Computed minimum direct gap and mean nearest-neighbour distance for a set of sheets that contain iodine

Here we look at 17 sheets that contain iodine. Their minimum direct gap and mean nearest-neighbour distance, as listed below, are results of calculations with r2SCAN, performed in GPAW 26.7.0.

| crystal | minimum direct gap (eV) | mean nearest-neighbour distance (Å) |
|---|---|---|
| SnI2 | 2.731 | 3.2036 |
| KI | 4.822 | 3.4976 |
| Zn2PI | 1.629 | 2.4012 |
| Cu2IBr | 2.008 | 2.5171 |
| CdI2 | 3.134 | 3.0115 |
| InI3 | 2.317 | 2.9382 |
| PbI2 | 3.263 | 3.2554 |
| BiI3 | 3.049 | 3.1027 |
| InI | 2.594 | 3.1820 |
| BiSbI6 | 2.704 | 3.0530 |
| GeIBr | 3.035 | 2.8916 |
| Na2IBr | 4.791 | 2.9260 |
| Tl2Pt4Bi3I3 | 1.403 | 2.7611 |
| ZrI2 | 0.633 | 2.9473 |
| Ag2IBr | 2.115 | 2.7898 |
| NbS2I2 | 1.806 | 2.4942 |
| In2IBr | 2.227 | 3.0440 |

The minimum direct gap ranges from 0.633 eV for ZrI2 to 4.822 eV for KI. The table suggests a connection between mean nearest-neighbour distance and minimum direct gap. Crystals with a larger mean nearest-neighbour distance usually show a larger minimum direct gap as well.

Not every crystal fits this picture. For InI the mean nearest-neighbour distance is 3.1820 Å, which is larger than the 2.9260 Å of Na2IBr, but for Na2IBr the minimum direct gap is 4.791 eV, and that of InI, 2.594 eV, is smaller. Compare InI3 with ZrI2. With a mean nearest-neighbour distance of 2.9382 Å and 2.9473 Å respectively, they are very close in this respect, whereas the minimum direct gap is 2.317 eV for InI3 and 0.633 eV for ZrI2.